The table lists the volume per atom and Debye temperature of 11 crystals of space group C2 that contain oxygen. We calculate all values with MACE-MPA-0 in MACE.

| crystal | volume per atom (Å³) | elastic Debye temperature (K) |
|---|---|---|
| Na2BiSbO4 | 16.099 | 260 |
| Zn2HgO3 | 14.208 | 271 |
| LaY3Ta2Nb2O16 | 13.101 | 425 |
| Mg2ZnCdW4O16 | 12.002 | 396 |
| Zn2GeO3 | 12.884 | 357 |
| Y3Ta2Al3O14 | 14.153 | 400 |
| Lu3Y3Ta2O14 | 13.286 | 453 |
| SrCaAg4O4 | 18.441 | 152 |
| MgZn3Cd2O6 | 13.759 | 334 |
| HfWO5 | 12.639 | 398 |
| ScAlSi2O7 | 10.758 | 705 |

At 18.441 Å³, the volume per atom of SrCaAg4O4 is the largest volume per atom in the table. The smallest volume per atom belongs to ScAlSi2O7, with 10.758 Å³. Crystals with a higher Debye temperature tend to have a smaller volume per atom. Lu3Y3Ta2O14 does not follow this trend. Its Debye temperature is higher than that of Mg2ZnCdW4O16 (453 K against 396 K), but its volume per atom is larger (13.286 Å³ against 12.002 Å³). The same happens with Y3Ta2Al3O14 and Zn2GeO3. Y3Ta2Al3O14 has the higher Debye temperature, at 400 K compared with 357 K for Zn2GeO3, but its volume per atom is larger, at 14.153 Å³ against 12.884 Å³.

Whether all of these crystals can be made is a question these calculations do not answer, and some of them exist only on paper.